### Band gap, ionisation energy and electron affinity of films with (010) faces

For 9 films with (010) faces, the band gap, ionisation energy and electron affinity given below were obtained from HSE06 calculations performed in VASP. The calculations used structures previously relaxed with PBEsol.

| crystal | crystal structure | film | band gap (eV) | ionisation energy (eV) | electron affinity (eV) |
|---|---|---|---|---|---|
| In2IBr(010) | Amm2 | 11.6 Å | 1.7 | 5.148 | 3.4 |
| Si3GeC2(010) | Cc | 15.2 Å | 0.3 | 5.209 | 4.9 |
| Ru2Te3Se(010) | – | 13 Å, Se at the surface | 0.8 | 5.321 | 4.5 |
| Cu2SnS3(010) | Cc | 5.7 Å | 0.8 | 5.575 | 4.8 |
| Li2AgCl3(010) | Immm | 5.2 Å | 4.7 | 7.010 | 2.3 |
| Si2N2O(010) | Cmc2_1 | 11.0 Å | 4.6 | 7.521 | 2.9 |
| YNbO4(010) | P2/c | 10.8 Å | 4.7 | 8.099 | 3.4 |
| ZrTiO4(010) | Pc | 14.9 Å | 4.7 | 8.198 | 3.5 |
| TiO2(010) | Pbca | 9.2 Å | 4.2 | 8.974 | 4.8 |

Crystals with a larger electron affinity tend to have a smaller band gap. Comparing ZrTiO4(010) with Si2N2O(010) gives a counterexample. The electron affinity of ZrTiO4(010) (3.5 eV) exceeds that of Si2N2O(010) (2.9 eV), while the band gap of ZrTiO4(010) (4.7 eV) is larger than that of Si2N2O(010) (4.6 eV). The electron affinity ranges from 2.3 eV for Li2AgCl3(010) to 4.9 eV for Si3GeC2(010).